# The mean nearest-neighbour distance and surface energy of films with (100) faces as calculated

Here we gather the calculated mean nearest-neighbour distance and surface energy of 7 films with (100) faces. Every value was obtained with SevenNet-l3i5 using SevenNet 0.13.0.

```
crystal       crystal structure    film  mean nearest-neighbour distance (Å)  surface energy (J/m²)
Al2CoCu(100)             Pmn2_1   8.3 Å                               2.4420                    1.5
TiW2(100)                  Fmmm   4.8 Å                               2.6142                    3.9
TiO2(100)                  C2/m  17.3 Å                               1.8595                    0.7
TiSi(100)                  Cmmm   7.2 Å                               2.6405                    1.4
Zn5TeS4(100)              I-4m2   4.0 Å                               2.2956                    0.3
W2MoSi6(100)               C2/m  11.8 Å                               2.5190                    2.4
GaAlAs2(100)             Pmn2_1   4.0 Å                               2.4274                    0.5
```

The surface energy ranges from 0.3 J/m² for Zn5TeS4(100) up to 3.9 J/m² for TiW2(100), so these two crystals mark the lowest and the highest surface energy in the table. A general trend links the two properties, in that a higher surface energy usually comes with a larger mean nearest-neighbour distance. W2MoSi6(100) and TiSi(100) run against this tendency. W2MoSi6(100) has the higher surface energy (2.4 J/m² against 1.4 J/m²), while its mean nearest-neighbour distance of 2.5190 Å is smaller than the 2.6405 Å of TiSi(100).